Table of gap between filled and empty levels and outward shift of the neighbours: point defects in crystals that contain silicon

The table below lists the gap between filled and empty levels and outward shift of the neighbours of 10 point defects in crystals that contain silicon, as calculated with PBE in the unnamed code.

```
crystal,crystal structure,defect,gap between filled and empty levels (eV),mean outward shift of neighbours (Å)
Si7Ge4Sn,Cm,"Si vacancy (site 6 of 7), cell of 23 atoms",0.0,-0.441
Si2GeSn,P-4m2,"Ge vacancy, cell of 31 atoms",0.0,-0.429
SiGe6,R-3m,"Ge vacancy (site 2 of 6), cell of 55 atoms",0.0,-0.353
SiGe,P2_1,"Ge vacancy (site 5 of 8), cell of 31 atoms",0.0,-0.239
Si3Sn,P-4m2,"Si-on-Sn antisite, +1.6% biaxial strain in the (001) plane, cell of 32 atoms",0.4,-0.180
SiGe5N8,Pm,"N vacancy (site 3 of 8), cell of 27 atoms",0.0,-0.108
SiGeO4,P2_1/c,"Si-on-Ge antisite, cell of 36 atoms",2.7,-0.076
Zr2HfSiO8,Cmmm,"Zr-on-Hf antisite, cell of 48 atoms",2.5,0.010
Si5GeC4,I-4,"Ge-on-Si antisite (4-fold site), cell of 40 atoms",0.9,0.083
SiC,R3m,"Si vacancy (site 3 of 5), cell of 39 atoms",0.4,0.259
```

Of all the crystals listed, the Si vacancy in SiC has the largest outward shift of the neighbours (0.259 Å) and the Si vacancy in Si7Ge4Sn the smallest (-0.441 Å). There is a tendency for gap between filled and empty levels and outward shift of the neighbours to go together: a larger gap between filled and empty levels generally comes with a larger outward shift of the neighbours. Compare the Si-on-Ge antisite in SiGeO4 with the Si vacancy in SiC. The gap between filled and empty levels of the Si-on-Ge antisite in SiGeO4 is 2.7 eV, that of the Si vacancy in SiC 0.4 eV, and yet the outward shift of the neighbours of the Si-on-Ge antisite in SiGeO4 (-0.076 Å) is smaller than that of the Si vacancy in SiC (0.259 Å). Averaged over the 3 crystals that contain tin, the outward shift of the neighbours is -0.350 Å. Over the remaining crystals it is -0.061 Å.